This table covers 6 crystals that contain germanium. Listed are bulk modulus and elastic constant C44, calculated at the optB86b-vdW level with VASP 6.6.1. The mean atomic mass is not a calculated result. It follows from the formula.

| crystal | structure | bulk modulus (GPa) | C44 (GPa) | mean atomic mass (u) |
|---|---|---|---|---|
| KNaAl2Ge2 | P4mm | 29.0 | 14 | 43.6 |
| ZrGe | rock salt | 114.7 | 24 | 81.9 |
| NbGe | rock salt | 147.4 | 22 | 82.8 |
| HgGeS | P3m1 | 22.6 | 2 | 101.8 |
| HfGe | rock salt | 120.7 | 25 | 125.6 |
| TaGe | rock salt | 157.6 | 27 | 126.8 |

Elastic constant C44 and bulk modulus tend to rise together: where elastic constant C44 is higher, bulk modulus is usually higher. The tendency does not hold for ZrGe and NbGe. With elastic constant C44 values of 24 GPa and 22 GPa, the bulk modulus of ZrGe is lower: 114.7 GPa against 147.4 GPa.